Each of the 10 films that contain oxygen below was calculated with HSE06@PBE in GPAW 26.7.0, and the table gives the resulting band gap and electron affinity. Before these calculations, the structures had been relaxed with PBEsol.

| crystal | crystal structure | film | band gap (eV) | electron affinity (eV) |
|---|---|---|---|---|
| AlHO2(010) | Pnma | 7.1 Å | 5.69 | 2.21 |
| ZrO2(001) | P2_1/c | 5.2 Å | 5.90 | 2.43 |
| Nb2O5(100) | C2/m | 6.4 Å | 3.91 | 3.10 |
| BaTaSbO6(11-20) | P312 | 5.4 Å | 4.41 | 3.27 |
| HfGeO4(001) | I4_1/a | 7.8 Å | 5.55 | 3.30 |
| TaInO4(001) | – | 8 Å, O at the surface | 4.31 | 3.53 |
| SiO2(001) | P4_12_12 | 8.7 Å | 5.49 | 4.02 |
| AlInO3(10-10) | P6_3/mmc | 5.6 Å | 3.18 | 4.11 |
| ZnCdSnO4(010) | – | 10 Å, Zn at the surface | 2.46 | 5.57 |
| SnO2(0001) | P3_221 | 6.3 Å | 2.95 | 6.18 |

As a tendency, the crystals with the larger band gaps are those with the smaller electron affinities, with some exceptions. Compare SiO2(001) and Nb2O5(100): the band gap is 5.49 eV for SiO2(001) and 3.91 eV for Nb2O5(100), while the electron affinity is 4.02 eV and 3.10 eV. So here the larger band gap goes with the larger electron affinity. The band gap is largest for ZrO2(001) (5.90 eV) and smallest for ZnCdSnO4(010) (2.46 eV).